**Density of states near the Fermi level, net spin moment per atom, Fermi velocity and degree of spin polarisation near the Fermi level for a set of crystals that contain silver**

The table below lists the calculated density of states near the Fermi level, net spin moment per atom, Fermi velocity and degree of spin polarisation near the Fermi level of 9 crystals that contain silver. All values were obtained with r2SCAN in the unnamed code. Structural relaxation had been done separately, with PBEsol, prior to the calculations reported here.

| crystal | structure | DOS within 0.2 eV of the Fermi level (states/eV per atom) | net moment per atom (μB) | mean Fermi velocity (×10⁵ m/s) | degree of spin polarisation (%) |
|---|---|---|---|---|---|
| NiAg | I4_1/amd | 1.0 | 0.3 | 2.65 | 70.0 |
| PrScZnAg | P4mm | 1.1 | 0.6 | 2.72 | 43.5 |
| CoCuAgMo | F-43m | 0.6 | 0.3 | 2.85 | 39.7 |
| Co2CuAg | Cm | 0.6 | 0.9 | 3.65 | 57.9 |
| CoCu2Ag | P-6m2 | 0.5 | 0.5 | 5.43 | 41.7 |
| CoAg | R-3m | 0.5 | 0.9 | 5.50 | 52.3 |
| CoCuAg2 | P4/mmm | 0.4 | 0.5 | 5.62 | 33.9 |
| CoAg | WC type | 0.5 | 0.9 | 5.73 | 47.3 |
| CoCu2Ag | P3m1 | 0.5 | 0.5 | 5.74 | 41.4 |

The Fermi velocity ranges from 2.65 ×10⁵ m/s for NiAg to 5.74 ×10⁵ m/s for CoCu2Ag (P3m1). There is a general tendency for the density of states near the Fermi level to be lower in crystals whose Fermi velocity is higher. Against this trend, CoCu2Ag (P3m1) has a higher Fermi velocity than CoCuAg2 (5.74 ×10⁵ m/s versus 5.62 ×10⁵ m/s), and still the density of states near the Fermi level of CoCu2Ag (P3m1) is higher: 0.5 states/eV per atom against 0.4 states/eV per atom.